Debye temperature, volume per atom, Poisson's ratio and bulk modulus of crystals of three elements

The table below lists the Debye temperature, volume per atom, Poisson's ratio and bulk modulus of 14 crystals of three elements, as calculated with PET-OMat-S in UPET 0.3.1.

\begin{tabular}{lrrrrr}
\hline
crystal & structure & elastic Debye temperature (K) & volume per atom (Å³) & Poisson's ratio & bulk modulus (GPa) \\
\hline
W3Mo5N8 & Pmm2 & 639 & 10.15 & 0.2658 & 367 \\
FeCoNi2 & Pmma & 486 & 10.98 & 0.2793 & 180 \\
NaLi5S3 & Imm2 & 425 & 16.95 & 0.2849 & 36 \\
GaIn3Sb4 & P-43m & 188 & 34.86 & 0.2851 & 37 \\
SrMnPb2 & I4/mmm & 139 & 30.91 & 0.2956 & 27 \\
ScIn3O6 & R3 & 453 & 12.95 & 0.3197 & 154 \\
CoNi4Cu5 & P-6m2 & 418 & 11.23 & 0.3221 & 176 \\
ZrRuSb & P31m & 306 & 19.35 & 0.3237 & 136 \\
CoNiCu2 & Cmmm & 392 & 11.30 & 0.3360 & 169 \\
TaInPt & half-Heusler & 251 & 20.49 & 0.3403 & 156 \\
CdSnSb2 & P3m1 & 152 & 36.49 & 0.3442 & 35 \\
Cd3SeS2 & Imm2 & 206 & 27.34 & 0.3502 & 50 \\
GaNiCu & P3m1 & 304 & 12.65 & 0.3671 & 129 \\
InAg6Sn & Pmm2 & 159 & 19.76 & 0.3998 & 70 \\
\hline
\end{tabular}

For most pairs of crystals in the table, the one whose volume per atom is larger has the lower Debye temperature. The tendency does not hold for NaLi5S3 and CoNiCu2. Here the crystal with the larger volume per atom is NaLi5S3 (16.95 Å³ against 11.30 Å³), but the Debye temperature of NaLi5S3 (425 K) is higher than that of CoNiCu2 (392 K). Looking at the Debye temperature column, W3Mo5N8 stands at the top with 639 K, whereas SrMnPb2, at 139 K, has the lowest Debye temperature of the table. For the 3 entries that contain cobalt, the Debye temperature averages 432 K, compared with 293 K for all other entries.